Calculated density and volume per atom of elemental crystals

Calculations with PBE, carried out in the unnamed plane-wave code, provide the density and volume per atom of the 10 elemental crystals listed below.

```json
[
  {"crystal": "Hf", "structure": "P-3m1", "density (g/cm³)": 13.14, "volume per atom (Å³)": 22.56},
  {"crystal": "Nb", "structure": "Pnma", "density (g/cm³)": 8.39, "volume per atom (Å³)": 18.38},
  {"crystal": "Re", "structure": "P4/mmm", "density (g/cm³)": 18.03, "volume per atom (Å³)": 17.15},
  {"crystal": "Mo", "structure": "I4_1/amd", "density (g/cm³)": 9.43, "volume per atom (Å³)": 16.89},
  {"crystal": "Co", "structure": "R-3m", "density (g/cm³)": 9.12, "volume per atom (Å³)": 10.73},
  {"crystal": "Rb", "structure": "Pmmm", "density (g/cm³)": 1.45, "volume per atom (Å³)": 97.77},
  {"crystal": "Mg", "structure": "Cmce", "density (g/cm³)": 1.74, "volume per atom (Å³)": 23.25},
  {"crystal": "Cs", "structure": "Cc", "density (g/cm³)": 1.90, "volume per atom (Å³)": 116.18},
  {"crystal": "Na", "structure": "Cmce", "density (g/cm³)": 1.01, "volume per atom (Å³)": 37.78},
  {"crystal": "K", "structure": "R-3m", "density (g/cm³)": 0.91, "volume per atom (Å³)": 71.77}
]
```

The data indicate that density and volume per atom tend to move in opposite directions. A higher density is mostly accompanied by a smaller volume per atom. This does not hold for Cs and Na. The density is 1.90 g/cm³ for Cs and 1.01 g/cm³ for Na, whereas the volume per atom is 116.18 Å³ for Cs and 37.78 Å³ for Na, so that the volume per atom of Cs is larger.

Density is mean atomic mass over volume per atom, so Cs can be denser than Na while occupying more volume per atom. Its mean atomic mass of 132.91 u, against 22.99 u for Na, explains the difference. The volume per atom ranges from 10.73 Å³ for Co to 116.18 Å³ for Cs.

With PBE, volumes generally come out slightly too large, which makes the densities slightly too low.